Calculated values of elastic constant C44, c-axis product of resistivity and mean free path, Poisson's ratio and longitudinal speed of sound across crystals that contain aluminium

The table that follows reports the elastic constant C44, c-axis product of resistivity and mean free path, Poisson's ratio and longitudinal speed of sound of 6 crystals that contain aluminium, each calculated with PBEsol in VASP.

| crystal | structure | C44 (GPa) | c-axis product of resistivity and mean free path (×10⁻¹⁶ Ω m²) | Poisson's ratio | longitudinal speed of sound (km/s) |
|---|---|---|---|---|---|
| AlCo2Ge2 | P-3m1 | 61.21 | 21.2 | 0.2978 | 5.91 |
| TaAlNiRu | P4mm | 91.21 | 10.5 | 0.3627 | 5.16 |
| ZrTaAl2 | P4/mmm | 114.01 | 11.6 | 0.2943 | 5.36 |
| TaAlIr2 | P4/mmm | 163.80 | 9.7 | 0.2777 | 5.25 |
| NbAl3Ni2 | P4/mmm | 125.25 | 12.1 | 0.2820 | 6.77 |
| TiTaAl2 | P4/mmm | 121.66 | 10.1 | 0.2802 | 5.74 |

In general, the c-axis product of resistivity and mean free path is larger where the longitudinal speed of sound is higher, although the trend is not strict. An exception is TaAlIr2: its longitudinal speed of sound is higher than that of TaAlNiRu (5.25 km/s against 5.16 km/s), yet its c-axis product of resistivity and mean free path is smaller (9.7 ×10⁻¹⁶ Ω m² against 10.5 ×10⁻¹⁶ Ω m²). Of all the entries, NbAl3Ni2 reaches the highest longitudinal speed of sound, 6.77 km/s, whereas TaAlNiRu shows the lowest, 5.16 km/s.